A table of crystals that contain tin with their Fermi velocity and density

Calculations with HSE06 in VASP supply the Fermi velocity and density of 7 crystals that contain tin, and these values make up the table below.

```
crystal  structure  mean Fermi velocity (×10⁵ m/s)  density (g/cm³)
SnTe     CsCl type                             8.5              7.1
GeSn2     fluorite                            10.7              6.2
Pd3Sn        Fm-3m                            11.1             11.3
AuSn     NiAs type                            13.1             11.4
AuSn     CsCl type                            14.9             12.0
SnSb     rock salt                            15.7              7.0
Cu3Sn        Fm-3m                            15.7              8.9
```

No clear tendency links the Fermi velocity with the density in this set of crystals. Of the crystals in the table, AuSn (CsCl type) has the highest density, at 12.0 g/cm³, and GeSn2 the lowest, at 6.2 g/cm³.